This table holds calculated values for 8 nitrogen-doped crystals. It gives their gap between filled and empty levels, substitution energy and maximum atomic spin moment. PBE+D3(BJ) in VASP 6.6.1 was used.

| crystal | crystal structure | defect | gap between filled and empty levels (eV) | substitution energy (eV) | max. spin moment of an atom (μB) |
|---|---|---|---|---|---|
| HgO | Pnma | N-doped, cell of 32 atoms | 0.618 | 3.5 | 0.516 |
| HgS | P3_221 | N-doped, cell of 24 atoms | 0.494 | 3.7 | 0.576 |
| PtSn2S6 | P-3m1 | N-doped, cell of 36 atoms | 0.393 | 3.4 | 0.523 |
| SnS2 | CdI2 type | N-doped, +1.6% biaxial strain in the (0001) plane, cell of 27 atoms | 0.209 | 3.0 | 0.518 |
| ZrSnSeS3 | P3m1 | N-doped, cell of 24 atoms | 0.019 | 2.6 | 0.503 |
| PtSnSe2S2 | P3m1 | N-doped, cell of 24 atoms | 0.000 | 3.6 | 0.510 |
| Sn4SeS7 | Pm | N-doped, cell of 24 atoms | 0.000 | 3.0 | 0.492 |
| SnSeS | P3m1 | N-doped, cell of 24 atoms | 0.000 | 3.0 | 0.380 |

The maximum atomic spin moment of N-doped HgO is 0.516 μB, that of N-doped PtSnSe2S2 is 0.510 μB. These are almost equal. The gap between filled and empty levels, however, is 0.618 eV for N-doped HgO and 0.000 eV for N-doped PtSnSe2S2. The maximum atomic spin moment and the gap between filled and empty levels tend to rise together. A larger maximum atomic spin moment mostly goes with a larger gap between filled and empty levels. The tendency does not hold for N-doped PtSn2S6 and N-doped HgO. The maximum atomic spin moment of N-doped PtSn2S6 is larger (0.523 μB, against 0.516 μB for N-doped HgO). Its gap between filled and empty levels is smaller (0.393 eV, against 0.618 eV). Among the crystals, 4 contain selenium. On average, their gap between filled and empty levels is 0.005 eV. The remaining crystals average 0.428 eV.